The table lists the volume per atom, maximum atomic spin moment and density of 8 crystals of space group P-4m2, calculated with PBEsol in the unnamed plane-wave code. The listed mean atomic mass derives from composition alone, not from the calculations.

```
crystal      volume per atom (Å³)  mean atomic mass (u)  max. spin moment of an atom (μB)  density (g/cm³)
TaVO4                         9.8                  49.3                               1.5            8.365
Co3Ni3Cu2                    10.6                  60.0                               1.7            9.372
Co3Ni3Ru2                    11.1                  69.4                               1.2           10.360
Cd2Co3Cu3N2                  11.3                  62.0                               0.9            9.099
ZnCoO2                       11.4                  39.1                               2.1            5.681
Co2CuAg3Sn2                  15.3                  92.8                               1.0           10.088
Gd2O3                        15.9                  72.5                               6.8            7.575
La2MnFeSi2                   19.4                  74.1                               1.6            6.332
```

Of all entries, La2MnFeSi2 has the largest volume per atom, at 19.4 Å³, and TaVO4 the smallest volume per atom, at 9.8 Å³. A larger volume per atom mostly goes with a higher mean atomic mass, though not in every case. ZnCoO2 runs against this trend: its volume per atom is larger than that of Co3Ni3Cu2 (11.4 Å³ against 10.6 Å³), yet its mean atomic mass is lower (39.1 u against 60.0 u). Cd2Co3Cu3N2 and ZnCoO2 have nearly the same volume per atom, 11.3 Å³ and 11.4 Å³, but their mean atomic mass differs clearly, 62.0 u against 39.1 u.